Table of Poisson's ratio and longitudinal speed of sound for crystals that contain chromium

This table holds Poisson's ratio and longitudinal speed of sound for 10 crystals that contain chromium. The values come from PET-OMat-S calculations in UPET. The mean atomic mass is not a calculated result but follows from the formula.

| crystal | Poisson's ratio | mean atomic mass (u) | longitudinal speed of sound (km/s) |
|---|---|---|---|
| Ti2CrN3 (P-3m1) | 0.2656 | 31.63 | 8.56 |
| CrFeC2 (P-6m2) | 0.3402 | 32.97 | 7.95 |
| Ti4NbCrN6 (P-3m1) | 0.2748 | 35.03 | 8.50 |
| ZrCrN2 (P4/mmm) | 0.2418 | 42.81 | 7.53 |
| CrAlMoC (P6_3mc) | 0.2502 | 46.73 | 7.07 |
| CrAlFe2 (Heusler) | 0.2669 | 47.67 | 6.93 |
| HfCr2N3 (I4/mmm) | 0.2881 | 54.08 | 6.09 |
| MnCrSeS (P3m1) | 0.2298 | 54.49 | 4.17 |
| TiCr2Ga5 (I4/mmm) | 0.1953 | 62.56 | 4.50 |
| Na3CrI6 (P-31c) | 0.3286 | 88.24 | 2.20 |

Ti2CrN3 has the highest longitudinal speed of sound in the table (8.56 km/s), and Na3CrI6 has the lowest (2.20 km/s). The mean atomic mass tends to be lower where the longitudinal speed of sound is higher. Compare Ti4NbCrN6 and CrFeC2: the longitudinal speed of sound is 8.50 km/s against 7.95 km/s, the mean atomic mass 35.03 u against 32.97 u, so Ti4NbCrN6 combines a higher longitudinal speed of sound with a mean atomic mass that is higher. The longitudinal speed of sound averages 7.67 km/s over the 4 crystals that contain nitrogen and 5.47 km/s over all others.